### Elastic constant C33, elastic constant C11 and longitudinal speed of sound of crystals that contain scandium

The following 10 crystals that contain scandium were calculated with SevenNet-0+D3(BJ) in SevenNet, and the table reports their elastic constant C33, elastic constant C11 and longitudinal speed of sound.

| crystal | structure | C33 (GPa) | C11 (GPa) | longitudinal speed of sound (km/s) |
|---|---|---|---|---|
| ScGaCu2O4 | P-3m1 | 417 | 179.46 | 5.912 |
| ScIn3O6 | P-3m1 | 208 | 236.76 | 6.038 |
| ScInO3 | R3m | 240 | 262.49 | 6.629 |
| Y6ScInN8 | R-3m | 271 | 274.17 | 6.691 |
| ScGa2InO6 | R3 | 258 | 301.96 | 6.837 |
| YScAlN3 | P3m1 | 392 | 320.50 | 8.368 |
| ScAlGa2O6 | R3 | 301 | 349.07 | 7.862 |
| ScAlO3 | R3c | 251 | 364.83 | 8.920 |
| ScTaSiGeO8 | I-4m2 | 425 | 367.92 | 7.592 |
| ScAl6InN8 | R-3m | 527 | 427.75 | 9.044 |

Of all entries, ScAl6InN8 shows the highest longitudinal speed of sound (9.044 km/s). At the other end stands ScGaCu2O4, with 5.912 km/s. Taken as a whole, the entries with a higher elastic constant C11 also show a higher longitudinal speed of sound in most cases. One departure concerns ScTaSiGeO8 and YScAlN3. The elastic constant C11 is 367.92 GPa for ScTaSiGeO8 and 320.50 GPa for YScAlN3, while the longitudinal speed of sound is 7.592 km/s and 8.368 km/s respectively, so the longitudinal speed of sound of ScTaSiGeO8 is lower despite the higher elastic constant C11. A mean longitudinal speed of sound of 8.549 km/s is found for the 4 crystals that contain aluminium, against 6.617 km/s for all other entries.

It should be kept in mind that these calculations do not establish whether each crystal can be made. Some of the crystals exist only on paper.